### Table of band gaps for crystals that contain silver

For 12 crystals that contain silver, the band gaps were calculated with r2SCAN+D3(BJ) using VASP 6.6.1, and the results are given below. The crystal structures were relaxed beforehand with PBE. The mean atomic mass is not a calculated result but follows from the formula.

```
crystal	structure	band gap (eV)	mean atomic mass (u)
AgPb3	Cu3Au type	0.000	182
AgSn3	Cu3Au type	0.000	116
In7Ag4Sn	P-43m	0.000	113
CuAg2Sn	Pmm2	0.000	99
Ag3Bi2SbS6	P-3m1	0.447	88
LiCdAg2	Heusler	0.000	84
CsAgF2	R-3m	2.438	70
CuAgCl2	P4/mmm	0.487	61
Ag2CO3	C2/c	1.760	46
Na3Ag2F5	Immm	1.461	38
LiBe2AgP2	P4mm	0.382	32
Li4AgCl5	R-3m	3.747	31
```

The 3 crystals that contain tin have a mean band gap of 0.000 eV, the others one of 1.191 eV. Crystals with a larger band gap mostly have a lower mean atomic mass. CsAgF2 departs from this pattern relative to LiBe2AgP2. Its band gap is larger, 2.438 eV against 0.382 eV, while its mean atomic mass is higher, 70 u against 32 u.